### Volume per atom and density across crystals that contain lithium

For this table we took 14 crystals that contain lithium and ran SevenNet-l3i5 calculations in SevenNet to get their volume per atom and density. Unlike the other columns, the mean atomic mass needed no calculation, since the formula fixed it.

\begin{tabular}{lrrr}
\hline
crystal & volume per atom (Å³) & mean atomic mass (u) & density (g/cm³) \\
\hline
LiHf4CuS8 (F-43m) & 20.248 & 74.4 & 6.1 \\
LiAlCo4Se8 (F-43m) & 18.837 & 64.4 & 5.7 \\
LiSbSeO (R3m) & 17.826 & 55.9 & 5.2 \\
Li4Zn2SnPb (R-3m) & 17.461 & 60.6 & 5.8 \\
Li12Ag3Hg (Pm-3m) & 17.208 & 38.0 & 3.7 \\
Li4CuAgSb2 (R3m) & 17.205 & 55.3 & 5.3 \\
LiAgBi2O6 (R3) & 14.143 & 62.9 & 7.4 \\
Na2LiBiO4 (P-6m2) & 14.007 & 40.7 & 4.8 \\
Sr3LiRuO6 (R-3c) & 13.954 & 42.4 & 5.1 \\
Li2ClF (P4/mmm) & 13.033 & 17.1 & 2.2 \\
LiTaO3 (Amm2) & 12.581 & 47.2 & 6.2 \\
LiNbO3 (R-3c) & 11.147 & 29.6 & 4.4 \\
Li2SbAsO6 (R-3) & 11.014 & 30.7 & 4.6 \\
LiScCu2O4 (P4/mmm) & 10.387 & 30.4 & 4.9 \\
\hline
\end{tabular}

On the whole, mean atomic mass and volume per atom moved together here. Where the mean atomic mass was higher, the volume per atom was mostly larger. One exception was LiTaO3 against Li12Ag3Hg. LiTaO3 had the higher mean atomic mass (47.2 u against 38.0 u), yet its volume per atom was smaller, 12.581 Å³ against 17.208 Å³. Averaged over the 8 crystals that contain oxygen, the volume per atom came to 13.132 Å³, and over the rest to 17.332 Å³.